Crystals that contain oxygen compared by formation energy and density

Given: the formation energy and density of 11 crystals that contain oxygen, as calculated with PBEsol in Quantum ESPRESSO 7.5.

```
crystal	structure	formation energy (eV/atom)	density (g/cm³)
CrWO4	P-42_1m	-2.0786	8.2
LaFeO3	R-3c	-2.5012	7.2
BaSrVGaO6	F-43m	-2.6029	6.3
Cu2GeO2	C2/c	-0.7110	6.3
TiNi4SnO8	F-43m	-1.3516	6.0
Sc3GaCu4O8	P-3m1	-2.1497	5.0
MgAg2C2O6	R-3	-1.3501	5.0
MgSnO2	P-4m2	-1.6716	4.8
NaSr2ClO6	Fm-3m	-1.4100	4.7
Ca3ZnO4	Pm-3m	-2.5755	4.1
Sr2H3NO6	P-62m	-1.6762	3.6
```

In this table, formation energy and density show no clear relation.